## Computed Debye temperature, elastic constant C12 and Poisson's ratio, crystals of space group R32

The Debye temperature, elastic constant C12 and Poisson's ratio shown here were calculated for 7 crystals of space group R32 with LAMMPS at the rigid-ion Morse level.

```
crystal  elastic Debye temperature (K)  C12 (GPa)  Poisson's ratio
GeO2                               291       29.0             0.36
ZnSiO3                             604      187.6             0.35
MgSiO3                             726      177.6             0.34
SiO2                               446       35.2             0.34
ZnSnO3                             492      112.8             0.30
MgGeO3                             688      139.2             0.29
AlFeO3                             816      177.2             0.29
```

No crystal in the table exceeds the elastic constant C12 of ZnSiO3, 187.6 GPa, and none falls below that of GeO2, 29.0 GPa. In general, the Debye temperature increases with the elastic constant C12, though not in every case. Compare ZnSiO3 and AlFeO3. With 187.6 GPa, the elastic constant C12 of ZnSiO3 is higher than the 177.2 GPa of AlFeO3, yet its Debye temperature, 604 K, is lower than 816 K.